Listed below are the volume per atom and density of 14 crystals that contain nitrogen, as obtained from calculations at the PET-MAD-S 1.6 level with UPET. The mean atomic mass requires no calculation of the kind reported here, since it is fixed by the chemical formula.

```
crystal     structure  volume per atom (Å³)  mean atomic mass (u)  density (g/cm³)
SnH5CI3N2        Amm2                21.353                    45             3.53
Hf3N4           Fd-3m                13.082                    84            10.73
AlSbAsN           R3m                20.570                    59             4.80
Li2HfN2         P-3m1                 9.859                    44             7.42
CN               Pnnm                 6.176                    13             3.50
Hf2SiN4        spinel                11.382                    63             9.19
Al3GaIn2N6       P3m1                12.225                    39             5.26
ZrTi3Nb2N6     P4/mmm                10.464                    42             6.67
HfNb2N3        I4/mmm                11.195                    68            10.04
Si2GeN4           R3m                 8.744                    26             5.01
Hf2CN          P4/nmm                12.090                    96            13.15
Al5BN6           P3m1                 9.701                    19             3.28
InB2N3             Cm                10.721                    30             4.61
LiZnN        P4_2/mmc                 9.716                    29             4.92
```

Of all entries, SnH5CI3N2 has the largest volume per atom and CN the smallest volume per atom, at 21.353 Å³ and 6.176 Å³ respectively. The data suggest a general tendency: where the volume per atom is larger, the mean atomic mass is usually higher too. An exception is SnH5CI3N2. Its volume per atom (21.353 Å³) is larger than that of Hf2CN (12.090 Å³), yet its mean atomic mass, 45 u, is lower than the 96 u of Hf2CN. For Al3GaIn2N6 the volume per atom is 12.225 Å³, for Hf2CN it is 12.090 Å³, practically the same. Their mean atomic mass, however, is 39 u and 96 u respectively.